# Crystals that contain chlorine and their calculated band gap and volume per atom

We take 12 crystals that contain chlorine and compare their band gap and volume per atom, calculated with LDA using SIESTA. The mean atomic mass is not a calculated result. It follows directly from the formula.

```
crystal       structure  band gap (eV)  mean atomic mass (u)  volume per atom (Å³)
MgZnCl4            C2/m           4.59                  38.6                  20.5
BiSeCl             Pnma           1.50                 107.8                  26.4
Cu2BrCl          Pmc2_1           1.04                  60.6                  19.6
CsRbInAuCl6       F-43m           0.00                  74.3                  26.6
Sn2Pb2P2BrCl       P2/m           0.00                 103.6                  26.1
ZnCl2              Pnnm           3.29                  45.4                  19.3
Zn2PCl             P3m1           0.00                  49.3                  21.0
ZrCl               R-3m           0.00                  63.3                  21.2
WClO2            P4/mmm           0.00                  62.8                  16.8
Cu2SbCl            P3m1           0.00                  71.1                  20.9
CsCl          CsCl type           5.26                  84.2                  31.4
Li3BrCl2           Immm           5.63                  28.6                  16.8
```

Same volume per atom roughly, 26.4 Å³ for BiSeCl and 26.6 Å³ for CsRbInAuCl6, but a clear gap in mean atomic mass, 107.8 u against 74.3 u. On the whole, the crystals with a larger volume per atom are also the ones with a higher mean atomic mass. The trend fails for MgZnCl4 and WClO2. MgZnCl4 leads in volume per atom, 20.5 Å³ to 16.8 Å³, and yet its mean atomic mass of 38.6 u is lower than the 62.8 u of WClO2.